### Computed maximum zone-centre phonon frequency without LO shift and refractive index for crystals of space group C2/c

For 10 crystals of space group C2/c I have computed the maximum zone-centre phonon frequency without LO shift and refractive index with PBEsol, using the unnamed code. The results are collected in the table below.

| crystal | max. phonon at Γ, no LO shift (cm⁻¹) | long-wavelength refractive index |
|---|---|---|
| CaMgSi2O6 | 1044.23 | 1.749 |
| CaCdSi2O6 | 1036.41 | 1.815 |
| CaZnSi2O6 | 1023.43 | 1.819 |
| YTaO4 | 804.90 | 2.168 |
| YNbO4 | 798.56 | 2.219 |
| LaNbO4 | 782.48 | 2.221 |
| Ta2O5 | 943.67 | 2.380 |
| ThTi2O6 | 721.04 | 2.403 |
| Ca2VN3 | 932.73 | 2.660 |
| BiO2 | 633.28 | 2.725 |

The maximum zone-centre phonon frequency without LO shift ranges from 633.28 cm⁻¹ for BiO2 to 1044.23 cm⁻¹ for CaMgSi2O6. I find that refractive index and maximum zone-centre phonon frequency without LO shift tend to move in opposite directions: where the refractive index is higher, the maximum zone-centre phonon frequency without LO shift is usually lower. Consider Ca2VN3 and LaNbO4. The refractive index is 2.660 for Ca2VN3 and 2.221 for LaNbO4, so Ca2VN3 has the higher refractive index. Its maximum zone-centre phonon frequency without LO shift, however, is higher: 932.73 cm⁻¹, as against 782.48 cm⁻¹. Ta2O5 and ThTi2O6 have nearly the same refractive index, 2.380 and 2.403, but clearly different maximum zone-centre phonon frequencies without LO shift: 943.67 cm⁻¹ and 721.04 cm⁻¹. Averaged over the 3 crystals that contain silicon, the maximum zone-centre phonon frequency without LO shift is 1034.69 cm⁻¹. For the remaining crystals the mean is 802.38 cm⁻¹.